**Results on minimum direct gap and mean nearest-neighbour distance for crystals of space group R3m**

Calculations with LDA in CP2K have now been completed for 10 crystals of space group R3m, and the table presents the resulting minimum direct gap and mean nearest-neighbour distance. The mean atomic mass is given by the composition and is therefore independent of the calculations reported here.

\begin{tabular}{lrrr}
\hline
crystal & minimum direct gap (eV) & mean atomic mass (u) & mean nearest-neighbour distance (Å) \\
\hline
Zn5Te4S & 0.4 & 86.94 & 2.513 \\
InAlSb2 & 0.5 & 96.33 & 2.678 \\
ScBiTeSe2 & 0.7 & 107.90 & 2.795 \\
Al7Sb3As4 & 0.7 & 60.99 & 2.489 \\
Al2Ga2As3P & 1.1 & 56.14 & 2.402 \\
Al3GaInN5 & 1.2 & 33.55 & 1.904 \\
MgZnTe2 & 1.3 & 86.22 & 2.653 \\
MgZnO2 & 1.6 & 30.42 & 1.957 \\
Si2C3 & 2.0 & 18.44 & 1.719 \\
Mg2SeS & 2.4 & 39.91 & 2.473 \\
\hline
\end{tabular}

Of the crystals in the table, ScBiTeSe2 has the largest mean nearest-neighbour distance, at 2.795 Å, and Si2C3 the smallest, at 1.719 Å. On the whole, mean nearest-neighbour distance and mean atomic mass move in the same direction across the table, although individual crystals depart from this. The comparison of MgZnTe2 with Zn5Te4S runs against this tendency. Although the mean nearest-neighbour distance of MgZnTe2 is larger, at 2.653 Å compared with 2.513 Å, its mean atomic mass of 86.22 u is lower than the 86.94 u of Zn5Te4S.